# Crystals that contain lead, with calculated minimum direct gaps

Calculations with MS2 in VASP gave the minimum direct gaps of 12 crystals that contain lead, which are collected in the table. The crystal structures had been relaxed beforehand with a different method, PBEsol. The mean atomic mass requires no calculation of the kind described here. It is fixed by the formula.

| crystal | mean atomic mass (u) | minimum direct gap (eV) |
|---|---|---|
| Pb2TeSe (R-3m) | 155.2 | 0.53 |
| CsPbI2Br (P4/mmm) | 134.8 | 1.32 |
| CdPb4S5 (P-6m2) | 110.2 | 1.38 |
| CdPbS2 (Cm) | 95.9 | 1.64 |
| HfPbO3 (cubic perovskite) | 86.7 | 2.49 |
| HfSnPb2O6 (Pmm2) | 80.8 | 2.87 |
| WPbO4 (I4_1/a) | 75.8 | 3.26 |
| ZrGePb2O6 (Amm2) | 67.4 | 2.58 |
| SnPbF4 (R-3m) | 67.0 | 3.40 |
| ZrTiPb2O6 (P4mm) | 64.9 | 2.87 |
| SrHfTiPbO6 (Pmmm) | 61.7 | 2.68 |
| BaTi2PbO6 (Pmm2) | 53.6 | 2.47 |

A higher mean atomic mass mostly goes together with a smaller minimum direct gap in this table. One departure from this concerns WPbO4 and BaTi2PbO6. Although the mean atomic mass of WPbO4 is higher, at 75.8 u against 53.6 u, its minimum direct gap is larger, at 3.26 eV against 2.47 eV. Among these crystals the minimum direct gap is largest for SnPbF4 (3.40 eV) and smallest for Pb2TeSe (0.53 eV).